Using SevenNet with SevenNet-l3i5, we calculated the maximum zone-centre phonon frequency without LO shift, minimum optical phonon frequency and mean nearest-neighbour distance for 10 crystals that contain copper. The table shows what came out. The column with the mean atomic mass needs no calculation, since the formula fixes it.

| crystal | structure | max. phonon at Γ, no LO shift (cm⁻¹) | min. optical phonon at Γ (cm⁻¹) | mean atomic mass (u) | mean nearest-neighbour distance (Å) |
|---|---|---|---|---|---|
| AlCuO2 | R3m | 718.8 | 96.97 | 30.63 | 1.842 |
| Al2Cu | I4/mmm | 290.4 | 147.95 | 39.17 | 2.620 |
| HfTiInCuO6 | R3 | 629.1 | 81.82 | 50.07 | 2.005 |
| YGaCu2S4 | I-4 | 308.0 | 50.55 | 51.75 | 2.369 |
| Al6CoCu4Ir | P2/m | 456.4 | -65.88 | 55.60 | 2.480 |
| CoCu | WC type | 293.9 | 125.38 | 61.24 | 2.502 |
| Hf2InCuO6 | P4/mmm | 752.9 | -202.71 | 63.13 | 2.197 |
| Ni3CuSn2 | P6/mmm | 278.2 | 80.73 | 79.51 | 2.591 |
| Mn2Cu2PbAs | P4mm | 201.3 | 67.26 | 86.52 | 2.640 |
| CuAgHgI4 | P222 | 133.6 | 27.12 | 125.66 | 2.704 |

Crystals with a larger mean nearest-neighbour distance mostly have a lower maximum zone-centre phonon frequency without LO shift. Al2Cu and Ni3CuSn2 go against this. Although Al2Cu has the larger mean nearest-neighbour distance of the two, 2.620 Å against 2.591 Å, its maximum zone-centre phonon frequency without LO shift is higher, 290.4 cm⁻¹ against 278.2 cm⁻¹. Imaginary phonon frequencies are listed in the table as negative numbers. Where one appears, the structure is not stable in this form.